# The band gap, shear modulus, electronic permittivity and mean nearest-neighbour distance of crystals of three elements

We collect here the band gap, shear modulus, electronic permittivity and mean nearest-neighbour distance of 13 crystals of three elements. PBE calculations in VASP provide every value.

| crystal | structure | band gap (eV) | shear modulus (GPa) | electronic relative permittivity | mean nearest-neighbour distance (Å) |
|---|---|---|---|---|---|
| K3NaSe2 | P-4m2 | 1.961 | 5.0 | 3.5 | 3.25 |
| KTlCl2 | P-3m1 | 3.699 | 7.5 | 3.0 | 3.21 |
| Sr4Se3S | Pm-3m | 2.292 | 28.3 | 5.1 | 3.12 |
| Mg4PI5 | P-62m | 1.186 | 7.8 | 4.5 | 2.69 |
| Ba3CdF8 | Pm-3m | 4.515 | 12.1 | 2.5 | 2.53 |
| MgZnSe2 | P6_3mc | 1.542 | 19.8 | 5.9 | 2.51 |
| SrCa2F6 | I4/mmm | 6.864 | 34.8 | 2.2 | 2.42 |
| Al3InP4 | P-43m | 1.789 | 42.4 | 8.8 | 2.41 |
| LiBeP | P4/nmm | 1.156 | 43.1 | 8.3 | 2.34 |
| LuYO3 | R3c | 4.545 | 69.3 | 4.1 | 2.20 |
| Rb2PdC2 | P-3m1 | 1.525 | 13.4 | 5.1 | 2.19 |
| ZrHfO4 | I-4m2 | 4.037 | 44.9 | 4.3 | 2.07 |
| HfSiO4 | I4_1/amd | 5.319 | 106.4 | 3.9 | 1.72 |

The mean nearest-neighbour distance and the shear modulus mostly move in opposite directions in this table. SrCa2F6 and Rb2PdC2 run against this trend: SrCa2F6 has the larger mean nearest-neighbour distance (2.42 Å against 2.19 Å), yet its shear modulus is higher, 34.8 GPa against 13.4 GPa.